Here we give the mean nearest-neighbour distance and density for 12 crystals that contain niobium. These are calculated values, obtained with SevenNet-l3i5 in SevenNet. Unlike the other columns, the mean atomic mass comes from the formula alone, not from the calculations.

```
crystal	mean nearest-neighbour distance (Å)	density (g/cm³)	mean atomic mass (u)
NbMoSi2Ge2 (Cm)	2.676	7.233	65.05
Nb6C5 (C2/m)	2.156	7.500	56.14
LiNbO2 (P6_3/mmc)	2.147	5.528	32.96
TaNbN (P3m1)	2.181	11.590	95.95
Nb3W3C5 (Cm)	2.142	11.422	80.94
Nb3Os (Pm-3n)	2.666	11.211	117.24
NbFe3 (Fm-3m)	2.562	8.356	65.11
Nb6CoCu (Pm-3)	2.634	8.407	84.99
Lu4NbAlO10 (Cc)	1.939	7.172	61.23
NbW (CsCl type)	2.810	13.457	138.37
KNbO3 (R3m)	2.089	4.369	36.00
HfNbB4 (Immm)	2.029	9.027	52.44
```

NbW has the largest mean nearest-neighbour distance in the set, at 2.810 Å, while the smallest mean nearest-neighbour distance belongs to Lu4NbAlO10, at 1.939 Å. There is a general trend for the mean nearest-neighbour distance and the mean atomic mass to rise together, although it does not hold for every crystal. The rule does not hold for every pair. Although NbMoSi2Ge2 has the larger mean nearest-neighbour distance (2.676 Å, compared with 2.181 Å for TaNbN), its mean atomic mass of 65.05 u is lower than the 95.95 u of TaNbN. Compare LiNbO2 (mean nearest-neighbour distance 2.147 Å, mean atomic mass 32.96 u) with Nb3W3C5 (mean nearest-neighbour distance 2.142 Å, mean atomic mass 80.94 u). The mean nearest-neighbour distance nearly agrees, while the mean atomic mass does not.